Calculated lattice parameter a, density of states near the Fermi level and density of crystals with the cubic perovskite structure

Using CP2K, I obtained the lattice parameter a, density of states near the Fermi level and density of 14 crystals with the cubic perovskite structure at the PBEsol level. These calculated values are listed in the table. The mean atomic mass is given for reference and comes from the chemical formula, not from any calculation.

```json
[
  {"crystal": "KCdI3", "mean atomic mass (u)": 106.44, "a (Å)": 5.92, "DOS within 0.2 eV of the Fermi level (states/eV per atom)": 0.362, "density (g/cm³)": 4.253},
  {"crystal": "KHgBr3", "mean atomic mass (u)": 95.88, "a (Å)": 5.54, "DOS within 0.2 eV of the Fermi level (states/eV per atom)": 0.167, "density (g/cm³)": 4.687},
  {"crystal": "NaHgBr3", "mean atomic mass (u)": 92.66, "a (Å)": 5.51, "DOS within 0.2 eV of the Fermi level (states/eV per atom)": 0.162, "density (g/cm³)": 4.600},
  {"crystal": "CsTlCl3", "mean atomic mass (u)": 88.73, "a (Å)": 5.48, "DOS within 0.2 eV of the Fermi level (states/eV per atom)": 0.204, "density (g/cm³)": 4.474},
  {"crystal": "BaBiO3", "mean atomic mass (u)": 78.86, "a (Å)": 4.42, "DOS within 0.2 eV of the Fermi level (states/eV per atom)": 0.165, "density (g/cm³)": 7.599},
  {"crystal": "SrPbO3", "mean atomic mass (u)": 68.56, "a (Å)": 4.30, "DOS within 0.2 eV of the Fermi level (states/eV per atom)": 0.309, "density (g/cm³)": 7.162},
  {"crystal": "RbWO3", "mean atomic mass (u)": 63.46, "a (Å)": 3.96, "DOS within 0.2 eV of the Fermi level (states/eV per atom)": 0.202, "density (g/cm³)": 8.512},
  {"crystal": "BiFeO3", "mean atomic mass (u)": 62.56, "a (Å)": 3.85, "DOS within 0.2 eV of the Fermi level (states/eV per atom)": 0.455, "density (g/cm³)": 9.126},
  {"crystal": "KWO3", "mean atomic mass (u)": 54.19, "a (Å)": 3.91, "DOS within 0.2 eV of the Fermi level (states/eV per atom)": 0.195, "density (g/cm³)": 7.527},
  {"crystal": "NaWO3", "mean atomic mass (u)": 50.97, "a (Å)": 3.87, "DOS within 0.2 eV of the Fermi level (states/eV per atom)": 0.192, "density (g/cm³)": 7.316},
  {"crystal": "LiWO3", "mean atomic mass (u)": 47.76, "a (Å)": 3.85, "DOS within 0.2 eV of the Fermi level (states/eV per atom)": 0.191, "density (g/cm³)": 6.959},
  {"crystal": "SrNbO3", "mean atomic mass (u)": 45.70, "a (Å)": 4.04, "DOS within 0.2 eV of the Fermi level (states/eV per atom)": 0.233, "density (g/cm³)": 5.774},
  {"crystal": "SrGeO3", "mean atomic mass (u)": 41.65, "a (Å)": 3.85, "DOS within 0.2 eV of the Fermi level (states/eV per atom)": 0.124, "density (g/cm³)": 6.047},
  {"crystal": "AlGaO3", "mean atomic mass (u)": 28.94, "a (Å)": 3.65, "DOS within 0.2 eV of the Fermi level (states/eV per atom)": 0.437, "density (g/cm³)": 4.962}
]
```

I see no systematic connection between the lattice parameter a and the density of states near the Fermi level in these data. Along LiWO3 0.191 states/eV per atom, NaWO3 0.192 states/eV per atom, KWO3 0.195 states/eV per atom, RbWO3 0.202 states/eV per atom, where one element descends its group, each step brings a rise in the density of states near the Fermi level.